The band gap, surface energy and electron affinity of 12 films that contain indium fill the table below. None of these numbers is measured. VASP 6.6.1 computes them all with PBEsol.

<table>
<tr><th>crystal</th><th>crystal structure</th><th>film</th><th>band gap (eV)</th><th>surface energy (J/m²)</th><th>electron affinity (eV)</th></tr>
<tr><td>In6SbAs3P2(10-10)</td><td>P31m</td><td>12.9 Å</td><td>0.836</td><td>0.52</td><td>4.162</td></tr>
<tr><td>Ga3InAs4(010)</td><td>Cm</td><td>4.1 Å</td><td>1.718</td><td>0.48</td><td>3.747</td></tr>
<tr><td>Al2InP3(010)</td><td>Imm2</td><td>11.9 Å</td><td>1.029</td><td>0.98</td><td>4.504</td></tr>
<tr><td>InAgSe2(110)</td><td>I-42d</td><td>4.3 Å</td><td>1.810</td><td>0.30</td><td>4.038</td></tr>
<tr><td>AlIn2SbP2(010)</td><td>Imm2</td><td>4.2 Å</td><td>0.912</td><td>0.53</td><td>3.631</td></tr>
<tr><td>Al2In2PN3(010)</td><td>Cm</td><td>7.0 Å</td><td>1.064</td><td>1.03</td><td>4.409</td></tr>
<tr><td>InI(001)</td><td>Cmcm</td><td>7.0 Å</td><td>1.708</td><td>0.20</td><td>3.531</td></tr>
<tr><td>Ga2InAs2P(11-20)</td><td>P3m1</td><td>4.0 Å</td><td>1.650</td><td>0.50</td><td>3.687</td></tr>
<tr><td>Al2In3As3P2(11-20)</td><td>R3m</td><td>8.3 Å</td><td>1.206</td><td>0.66</td><td>4.070</td></tr>
<tr><td>In3SbAs2(100)</td><td>I-4m2</td><td>8.9 Å</td><td>0.659</td><td>0.47</td><td>4.037</td></tr>
<tr><td>Ga3In2SbAs4(11-20)</td><td>R3m</td><td>4.2 Å</td><td>1.375</td><td>0.46</td><td>3.740</td></tr>
<tr><td>AlGaIn2P4(010)</td><td>Cm</td><td>6.0 Å</td><td>1.073</td><td>0.72</td><td>4.495</td></tr>
</table>

The largest electron affinity belongs to Al2InP3(010) (4.504 eV) and the smallest to InI(001) (3.531 eV). Crystals with a larger electron affinity mostly have a higher surface energy as well. Compare InAgSe2(110) with AlIn2SbP2(010). The electron affinity is larger for InAgSe2(110), 4.038 eV against 3.631 eV, and still the surface energy of InAgSe2(110) is lower: 0.30 J/m² against 0.53 J/m². On average, the electron affinity comes to 4.222 eV for the 5 crystals that contain aluminium and to 3.849 eV for the rest.